For 11 films that contain yttrium, the table gives surface energy, band gap and ionisation energy as calculated with PBE in the unnamed code.

| crystal | crystal structure | film | surface energy (J/m²) | band gap (eV) | ionisation energy (eV) |
|---|---|---|---|---|---|
| Y2Sc3AlN6(010) | C2/m | 9.7 Å | 2.078 | 0.8 | 2.80 |
| YSc2N3(001) | Cmcm | 7.0 Å | 0.999 | 0.5 | 3.32 |
| YPtSb(110) | half-Heusler | 4.6 Å | 1.055 | 0.2 | 3.48 |
| YScInN3(010) | Imm2 | 9.5 Å | 0.869 | 1.3 | 3.88 |
| YGaIn2N4(010) | Cm | 3.6 Å | 0.940 | 1.4 | 4.19 |
| YInB2N4(010) | Cm | 7.2 Å | 0.022 | 1.1 | 4.28 |
| Y2O3(11-20) | P-3m1 | 11.0 Å | 1.381 | 2.8 | 4.31 |
| GdYSb2(11-20) | R-3m | 4.4 Å | 0.853 | 0.5 | 4.32 |
| Ba2YNbO6(110) | Fm-3m | 6.0 Å | 1.113 | 2.3 | 4.98 |
| YTaPb2O6(010) | Amm2 | 6.2 Å | 0.483 | 3.3 | 5.49 |
| YTaO4(010) | P2/c | 11.1 Å | 0.577 | 4.2 | 7.53 |

A larger band gap tends to go with a higher ionisation energy. One exception is YScInN3(010). Its band gap is larger than that of GdYSb2(11-20), 1.3 eV against 0.5 eV, but its ionisation energy is lower, 3.88 eV against 4.32 eV.

The 4 crystals that contain oxygen have a mean ionisation energy of 5.58 eV, the others one of 3.75 eV. At 7.53 eV, the ionisation energy of YTaO4(010) is the highest in the table. At 2.80 eV, that of Y2Sc3AlN6(010) is the lowest.